Calculations with PBEsol in the unnamed plane-wave code give the band gap and mean nearest-neighbour distance for each of the 16 crystals of space group Cc in the table.

\begin{tabular}{lrr}
\hline
crystal & band gap (eV) & mean nearest-neighbour distance (Å) \\
\hline
AlGa2Cd3Bi3Te3 & 0.000 & 2.724 \\
In2AuSb3 & 0.000 & 2.702 \\
ZnHg2Te3 & 0.000 & 2.693 \\
AlGa3Sb4 & 0.230 & 2.645 \\
In2Se3 & 0.908 & 2.585 \\
CdPbAsP & 0.000 & 2.584 \\
Mg2CdSe3 & 1.796 & 2.579 \\
Hg3SeS2 & 0.000 & 2.560 \\
Ga3AsP2 & 1.322 & 2.368 \\
GaCuTeS & 0.546 & 2.350 \\
GaCuSeS & 0.473 & 2.301 \\
Ga2S3 & 1.759 & 2.249 \\
HfGe2N4 & 1.430 & 1.858 \\
SiGe5N8 & 2.688 & 1.799 \\
Si3Ge3N8 & 3.428 & 1.756 \\
AlGaO3 & 3.308 & 1.745 \\
\hline
\end{tabular}

On the whole, the mean nearest-neighbour distance and the band gap move in opposite directions: where the mean nearest-neighbour distance is larger, the band gap is mostly smaller. An exception can be seen in Mg2CdSe3 and GaCuSeS. With a mean nearest-neighbour distance of 2.579 Å against 2.301 Å, Mg2CdSe3 has the larger mean nearest-neighbour distance, and still its band gap is larger: 1.796 eV against 0.473 eV for GaCuSeS. No crystal in the table has a mean nearest-neighbour distance above that of AlGa2Cd3Bi3Te3, which is 2.724 Å, and none has one below that of AlGaO3, which is 1.745 Å.